Minimum direct gap, effective hole mass and effective electron mass of crystals of space group Cm

For this report, 10 crystals of space group Cm were studied. Their minimum direct gap, effective hole mass and effective electron mass, as calculated with PBE in CP2K 2026.2, are shown in the table. The crystal structures used here had been relaxed beforehand with a different method, r2SCAN. It should be said that the mean atomic mass is taken from the formula and not from the calculations.

```
crystal      mean atomic mass (u)  minimum direct gap (eV)  hole mass (mₑ)  electron mass (mₑ)
GaAlSb2                        85                     0.59           0.098                0.05
Al3Ga4As7                      63                     1.04           0.148                0.07
Al2Ga3InN6                     38                     1.86           0.601                0.20
Ge4SnTe4Se                    100                     0.53           0.225                0.25
ZrSnPb2Se6                    110                     0.90           1.069                0.59
LaAl2Bi5O12                    71                     2.71           2.137                0.60
ZrHf2TiO8                      52                     3.11           2.970                1.07
Ti2SnPb3O9                     65                     2.54           0.605                1.33
Sc2HfGeO7                      41                     4.53           3.217                1.73
LaSc5Al2O12                    30                     3.97           2.206                3.45
```

The effective hole mass and the minimum direct gap seem to follow each other: in most cases, a crystal with a larger effective hole mass also has a larger minimum direct gap. An exception is ZrSnPb2Se6: its effective hole mass is larger than that of Al2Ga3InN6 (1.069 mₑ against 0.601 mₑ), yet its minimum direct gap is smaller (0.90 eV against 1.86 eV). Looking at the effective hole mass, the two ends of the range are Sc2HfGeO7 with 3.217 mₑ and GaAlSb2 with 0.098 mₑ. If the table is split, the 5 crystals that contain oxygen give a mean effective hole mass of 2.227 mₑ, and the remaining crystals give 0.428 mₑ.